## Table of Poisson's ratio, elastic constant C44, mean nearest-neighbour distance and bulk modulus for a set of crystals of two elements

For 16 crystals of two elements, the Poisson's ratio, elastic constant C44, mean nearest-neighbour distance and bulk modulus have been calculated with PET-OMAD-S, using UPET. The results are collected in the table below.

| crystal | structure | Poisson's ratio | C44 (GPa) | mean nearest-neighbour distance (Å) | bulk modulus (GPa) |
|---|---|---|---|---|---|
| KC | I4_1/acd | 0.32 | 5.8 | 2.120 | 20 |
| AgSe3 | Im-3m | 0.38 | 9.7 | 2.732 | 71 |
| LiI | rock salt | 0.22 | 14.8 | 2.949 | 22 |
| Li3As | P6_3/mmc | 0.16 | 20.0 | 2.532 | 34 |
| ZnO | wurtzite | 0.38 | 33.5 | 1.970 | 143 |
| AuPt | P4/mmm | 0.43 | 41.1 | 2.809 | 218 |
| Ga3Pt2 | P-3m1 | 0.36 | 44.2 | 2.525 | 139 |
| WO3 | P4/nmm | 0.27 | 58.0 | 1.834 | 173 |
| TiRe | CsCl type | 0.35 | 68.1 | 2.670 | 221 |
| HfZn3 | Cu3Au type | 0.22 | 75.5 | 2.820 | 75 |
| CaPt5 | P6/mmm | 0.30 | 84.9 | 2.729 | 186 |
| NaPt2 | cubic Laves | 0.27 | 88.2 | 2.796 | 138 |
| BAs | wurtzite | 0.20 | 88.5 | 2.065 | 141 |
| NbIr | P4/mmm | 0.34 | 119.6 | 2.784 | 253 |
| NiMo3 | Cu3Au type | 0.39 | 138.2 | 2.707 | 256 |
| TaCo3 | Cu3Au type | 0.25 | 191.8 | 2.537 | 250 |

At the upper end of the range, TaCo3 reaches an elastic constant C44 of 191.8 GPa. At the lower end stands KC, with 5.8 GPa. On the whole, elastic constant C44 and bulk modulus move in the same direction across the table, although individual crystals depart from this. This does not hold for NaPt2 and AuPt. The elastic constant C44 is 88.2 GPa for NaPt2 and 41.1 GPa for AuPt, while the bulk modulus is 138 GPa and 218 GPa, so the bulk modulus of NaPt2 is lower.